Calculated effective hole mass and maximum zone-centre phonon frequency without LO shift of crystals that contain niobium

Calculations with PBEsol in Quantum ESPRESSO supply the effective hole mass and maximum zone-centre phonon frequency without LO shift of 11 crystals that contain niobium, and these values make up the table below.

| crystal | hole mass (mₑ) | max. phonon at Γ, no LO shift (cm⁻¹) |
|---|---|---|
| NbTlPt (half-Heusler) | 0.2 | 180.37 |
| NbCu3Te3Se (R3m) | 0.4 | 297.04 |
| NbRhGe (half-Heusler) | 0.4 | 246.40 |
| CaNbNO2 (P4mm) | 0.6 | 833.71 |
| NbTl3Se4 (I-43m) | 0.6 | 311.95 |
| Ba2NbAlO6 (Fm-3m) | 1.2 | 754.74 |
| YNbO4 (P-4m2) | 1.4 | 650.03 |
| NbAlO4 (P2_1/c) | 1.6 | 730.36 |
| YNbO4 (P2/c) | 1.7 | 795.87 |
| MgTaNbO6 (P-42_1m) | 2.0 | 871.13 |
| ScNbO4 (Cmmm) | 2.1 | 795.83 |

A general tendency may be observed here: the higher the maximum zone-centre phonon frequency without LO shift, the larger, as a rule, the effective hole mass. One exception is CaNbNO2. Its maximum zone-centre phonon frequency without LO shift of 833.71 cm⁻¹ exceeds the 730.36 cm⁻¹ of NbAlO4, while its effective hole mass, at 0.6 mₑ, is smaller than that of NbAlO4, at 1.6 mₑ. If we separate the 7 crystals that contain oxygen from the rest, we find a mean maximum zone-centre phonon frequency without LO shift of 775.95 cm⁻¹ for them and of 258.94 cm⁻¹ for the others.